This table gives 10 crystals that contain sulfur and their effective hole mass and mean nearest-neighbour distance. All values come from PBE+D3(BJ) calculations run in VASP.

```
crystal      structure  hole mass (mₑ)  mean nearest-neighbour distance (Å)
Ga3In3Se4S2         Cm           0.194                                2.507
SeS11               C2           0.803                                2.088
WS2           P6_3/mmc           0.634                                2.407
Li2Bi2SO3         Imm2           0.929                                2.251
Mo4TeSe2S5          Pm           0.898                                2.447
Sb2TeSeS           R3m           0.205                                2.824
In2SeS            P3m1           0.177                                2.598
Li2Be2CS          P4mm           0.779                                2.039
Ga8Te3Se3S2         Pm           0.220                                2.461
TaReMo2S8         Pmm2           0.724                                2.400
```

The smallest effective hole mass is found for In2SeS, with 0.177 mₑ. The largest is found for Li2Bi2SO3, with 0.929 mₑ. Crystals with a larger effective hole mass mostly have a smaller mean nearest-neighbour distance. Compare Li2Bi2SO3 and Li2Be2CS. The effective hole mass is 0.929 mₑ for Li2Bi2SO3 and 0.779 mₑ for Li2Be2CS. The mean nearest-neighbour distance is 2.251 Å for Li2Bi2SO3 and 2.039 Å for Li2Be2CS. So Li2Bi2SO3 has the larger effective hole mass but the larger mean nearest-neighbour distance. The table holds 6 crystals that contain selenium. The mean effective hole mass is 0.416 mₑ for these and 0.766 mₑ for the rest.